# The minimum direct gaps of crystals of space group I-42m

We look at the minimum direct gaps of 6 crystals of space group I-42m. The numbers are calculated, not measured. The method is PBEsol0, and the program is VASP. The crystal structures were relaxed beforehand with r2SCAN. Note the difference in origin: the mean atomic mass is set by the formula, while the other values are calculated.

```
crystal     minimum direct gap (eV)  mean atomic mass (u)
Li2MgGeSe4                     3.30                 53.34
MgAu2GeSe4                     0.64                100.84
CdCu2SnSe4                     1.13                 84.26
LiLaTi2O6                      4.28                 33.76
MgCu2GeSe4                     1.76                 67.49
MgAg2GeSe4                     1.69                 78.57
```

The largest minimum direct gap in the table is that of LiLaTi2O6. The smallest is that of MgAu2GeSe4. In this table, the minimum direct gap and the mean atomic mass give exactly opposite rankings. In MgCu2GeSe4 1.76 eV, MgAg2GeSe4 1.69 eV, MgAu2GeSe4 0.64 eV, one element moves down its group. At each step the minimum direct gap decreases.